This page collects the elastic constant C12 and mean nearest-neighbour distance of 8 crystals of space group P-6m2 that contain sulfur, as calculated with PET-MAD-S 1.6 in UPET.

| crystal | C12 (GPa) | mean nearest-neighbour distance (Å) |
|---|---|---|
| V2SiAs2S2 | 103.5 | 2.390 |
| La2TiS2N2 | 105.1 | 2.424 |
| ScZn2S3F | 121.5 | 2.411 |
| Ba3SeS2 | 27.4 | 3.223 |
| LiScSeS | 63.4 | 2.544 |
| ZrTi7S8 | 65.4 | 2.493 |
| La2SnS2N2 | 69.1 | 2.508 |
| Ba2Ag2CS | 50.5 | 2.708 |

There is a general tendency here: where the elastic constant C12 is higher, the mean nearest-neighbour distance is usually smaller. Comparing La2TiS2N2 and V2SiAs2S2 shows an exception. The elastic constant C12 is higher for La2TiS2N2 (105.1 GPa) than for V2SiAs2S2 (103.5 GPa). The mean nearest-neighbour distance, however, is larger for La2TiS2N2 (2.424 Å) than for V2SiAs2S2 (2.390 Å). Of all the entries, Ba3SeS2 comes out with the largest mean nearest-neighbour distance (3.223 Å) and V2SiAs2S2 with the smallest mean nearest-neighbour distance (2.390 Å).